### Calculated elastic constant C33 and band gap of crystals of two elements

Using the unnamed code with rVV10, I obtained elastic constant C33 and band gap for 11 crystals of two elements. These are listed in the table.

| crystal | structure | C33 (GPa) | band gap (eV) |
|---|---|---|---|
| BiTe | P-3m1 | 42.9 | 0.0 |
| PtSe2 | CdI2 type | 42.4 | 0.0 |
| NiS2 | P6_3mc | 49.6 | 0.0 |
| TiN | rock salt | 557.9 | 0.0 |
| GeSe | R3m | 37.6 | 0.5 |
| NiO2 | P6_3mc | 52.6 | 0.7 |
| GeO | P4/nmm | 35.7 | 1.2 |
| SiS2 | P4_2/nmc | 33.1 | 1.6 |
| AlN | P-6m2 | 27.9 | 1.9 |
| PbBr2 | P3m1 | 21.3 | 2.2 |
| MgI2 | P4_2/nmc | 18.6 | 2.9 |

I find the highest elastic constant C33 for TiN (557.9 GPa) and the lowest for MgI2 (18.6 GPa). Sorting by band gap shows a tendency: the crystals with a larger band gap mostly have a lower elastic constant C33. This does not hold for NiO2 and PtSe2. Although NiO2 has the larger band gap (0.7 eV against 0.0 eV), its elastic constant C33 of 52.6 GPa is higher than that of PtSe2, 42.4 GPa.